Crystals of space group P3m1: elastic constant C11, transverse speed of sound and formation energy

Each row of the table is one of 16 crystals of space group P3m1, and the columns give its elastic constant C11, transverse speed of sound and formation energy. The numbers were calculated in UPET with PET-MAD-S 1.6.

```
crystal,C11 (GPa),transverse speed of sound (km/s),formation energy (eV/atom)
NaAgF2,73.60,1.4,-2.06
Mg2PBr,98.26,2.7,-1.16
Mg5HgTe3S3,67.37,2.0,-1.09
HfTi4NbC6,484.79,5.1,-1.00
MgCd5Se3S3,76.64,1.8,-0.92
La2InAu2Ge,115.47,1.6,-0.85
Zn4TeSeS2,103.82,2.5,-0.82
Mg2Hg2TeSe3,63.56,1.5,-0.77
SnPb5TeSe5,73.69,1.7,-0.61
Al2Ga4As3N3,168.99,3.3,-0.41
AgAuPd2Sn,136.56,1.3,-0.17
BaZn2TeC,79.17,2.1,-0.16
Al3CuAg,167.44,2.6,-0.05
Si5Ge,163.88,4.3,0.00
Si11Ge,164.63,4.6,0.02
Si5GeSn2,111.73,3.0,0.16
```

Of the crystals listed, HfTi4NbC6 has the highest elastic constant C11 (484.79 GPa) and Mg2Hg2TeSe3 the lowest (63.56 GPa). As a rule, the elastic constant C11 is higher where the transverse speed of sound is higher. This is a tendency, not a strict law. Mg5HgTe3S3 and AgAuPd2Sn are an example where the tendency fails: the transverse speed of sound of Mg5HgTe3S3 is higher (2.0 km/s against 1.3 km/s), and still its elastic constant C11, 67.37 GPa, is lower than the 136.56 GPa found for AgAuPd2Sn.